Crystals that contain boron and their formation energy, volume per atom and density

Below you'll find formation energy, volume per atom and density for 8 crystals that contain boron. These are calculated values. I used VASP with PBEsol. The mean atomic mass column comes straight from the formula, not from the calculations.

```
crystal      structure  formation energy (eV/atom)  volume per atom (Å³)  density (g/cm³)  mean atomic mass (u)
WB            I4_1/amd                     −0.4247                 10.28            15.72                  97.3
La3Fe4Ir4B6       Fmm2                     −0.5383                 12.84            11.21                  86.7
Pd4BC             I422                      0.3467                 11.54            10.76                  74.8
Ti6Ga2B          P-62m                     −0.4660                 14.90             5.42                  48.6
LiBSe2              Cm                     −0.3680                 19.29             3.78                  43.9
ScZr3B2C4         Amm2                     −0.6911                 11.68             5.52                  38.8
ScInB2S6           R-3                     −0.7656                 18.97             3.27                  37.4
Al3BAs2N2         Pmm2                     −0.3860                 13.63             4.11                  33.7
```

WB has the smallest volume per atom here, 10.28 Å³. At the other end is LiBSe2, with 19.29 Å³. Volume per atom and density tend to go opposite ways. Where the volume per atom is larger, the density is usually lower. It doesn't hold for every pair. La3Fe4Ir4B6 has a volume per atom of 12.84 Å³ and Pd4BC one of 11.54 Å³. Still, the density of La3Fe4Ir4B6 (11.21 g/cm³) is higher than that of Pd4BC (10.76 g/cm³). The atoms of La3Fe4Ir4B6 weigh 86.7 u on average, those of Pd4BC only 74.8 u. So La3Fe4Ir4B6 is denser, although its volume per atom is larger. Pd4BC and ScZr3B2C4 have nearly the same volume per atom, 11.54 Å³ and 11.68 Å³. Their densities differ clearly: 10.76 g/cm³ against 5.52 g/cm³.